### Computed substitution energy and density of states near the Fermi level for a set of bismuth-doped crystals

Calculated substitution energy and density of states near the Fermi level are given below for 11 bismuth-doped crystals. All values were obtained with PBE using VASP.

```json
[
  {"crystal": "Sn5C3", "crystal structure": "P-43m", "defect": "Bi-doped, cell of 32 atoms", "substitution energy (eV)": 0.1, "DOS within 0.4 eV of the Fermi level (states/eV per atom)": 0.26},
  {"crystal": "Hf3TiN2", "crystal structure": "Cc", "defect": "Bi-doped, cell of 36 atoms", "substitution energy (eV)": 3.8, "DOS within 0.4 eV of the Fermi level (states/eV per atom)": 0.53},
  {"crystal": "TiCoSi", "crystal structure": "P-62m", "defect": "Bi-doped, cell of 27 atoms", "substitution energy (eV)": 3.0, "DOS within 0.4 eV of the Fermi level (states/eV per atom)": 0.78},
  {"crystal": "Ir3WO8", "crystal structure": "Immm", "defect": "Bi-doped, cell of 24 atoms", "substitution energy (eV)": -0.5, "DOS within 0.4 eV of the Fermi level (states/eV per atom)": 0.42},
  {"crystal": "TaSiC2", "crystal structure": "P3m1", "defect": "Bi-doped, cell of 36 atoms", "substitution energy (eV)": 3.6, "DOS within 0.4 eV of the Fermi level (states/eV per atom)": 0.30},
  {"crystal": "BaSrSi4", "crystal structure": "P-3m1", "defect": "Bi-doped, cell of 24 atoms", "substitution energy (eV)": 0.7, "DOS within 0.4 eV of the Fermi level (states/eV per atom)": 0.28},
  {"crystal": "Ti3Sb", "crystal structure": "Pm-3n", "defect": "Bi-doped, cell of 32 atoms", "substitution energy (eV)": 1.0, "DOS within 0.4 eV of the Fermi level (states/eV per atom)": 1.51},
  {"crystal": "Si4Ge3C", "crystal structure": "Amm2", "defect": "Bi-doped, cell of 32 atoms", "substitution energy (eV)": -0.4, "DOS within 0.4 eV of the Fermi level (states/eV per atom)": 0.14},
  {"crystal": "WSiC2", "crystal structure": "P6_3mc", "defect": "Bi-doped, cell of 32 atoms", "substitution energy (eV)": 3.7, "DOS within 0.4 eV of the Fermi level (states/eV per atom)": 0.38},
  {"crystal": "TiMoN2", "crystal structure": "P-6", "defect": "Bi-doped, cell of 36 atoms", "substitution energy (eV)": 5.3, "DOS within 0.4 eV of the Fermi level (states/eV per atom)": 0.22},
  {"crystal": "MoGe2", "crystal structure": "I4/mmm", "defect": "Bi-doped, cell of 27 atoms", "substitution energy (eV)": 2.1, "DOS within 0.4 eV of the Fermi level (states/eV per atom)": 0.29}
]
```

Within this set, the substitution energy and the density of states near the Fermi level vary largely independently of each other. Splitting the table, the 4 crystals that contain titanium give a mean density of states near the Fermi level of 0.76 states/eV per atom, while the others give 0.30 states/eV per atom.

The energies listed are for neutral defects, and the atoms removed or added are exchanged with the pure elements.